Computed band gap and elastic constant C13 of crystals of space group P6_3/mmc

This table holds calculated values, not measured ones: the band gap and elastic constant C13 of 8 crystals of space group P6_3/mmc, obtained with rVV10 in the unnamed plane-wave code.

```
crystal  band gap (eV)  C13 (GPa)
BP               0.659         -1
MoS2             0.829         13
WS2              0.942         13
MoSe2            0.787         14
MoTe2            0.683         14
WO2              0.993         15
NbTe2            0.000         15
NbS2             0.000         13
```

For MoS2 0.829 eV, MoSe2 0.787 eV, MoTe2 0.683 eV, where one element is replaced by the next heavier member of its group, the band gap goes down every time. There is no clear tendency linking the elastic constants C13 and the band gaps of these crystals.